Computed minimum direct gaps for crystals that contain gallium

This table brings together 14 crystals that contain gallium and reports their minimum direct gaps, which we compute with PBE in CP2K. The structures we use had previously been relaxed with a different method, PBEsol. We derive the mean atomic mass from the formula rather than from the calculations.

```
crystal            minimum direct gap (eV)  mean atomic mass (u)
Al2Ga3Sb5 (R3m)                        0.3                 87.19
Al2GaSb3 (Cm)                          0.7                 81.49
Al2Ga3Sb4P (Imm2)                      0.3                 78.11
AlGaHgS4 (P2)                          2.0                 60.79
GaInN2 (R-3m)                          0.6                 53.14
Y7GaN8 (P-6m2)                         1.1                 50.26
Ga2InN3 (P3m1)                         0.5                 49.38
Sr2GaSbO6 (Fm-3m)                      1.0                 46.27
ScGa2Cu3O6 (C2/m)                      1.4                 39.25
YSc2GaN4 (C2/m)                        1.2                 38.07
Al3Ga2P5 (R3m)                         2.0                 37.53
ScGaN2 (Fd-3m)                         1.5                 35.67
ScAlGa2N4 (P-42m)                      2.9                 33.43
Al3GaB2N6 (P1)                         4.5                 21.36
```

A higher mean atomic mass usually goes with a smaller minimum direct gap, although the trend is not strict. AlGaHgS4 and Sr2GaSbO6 run against this trend: AlGaHgS4 has the higher mean atomic mass (60.79 u against 46.27 u), yet its minimum direct gap is larger, 2.0 eV against 1.0 eV. Of the crystals in the table, 4 contain antimony. Their mean minimum direct gap is 0.6 eV, against 1.8 eV for the remainder.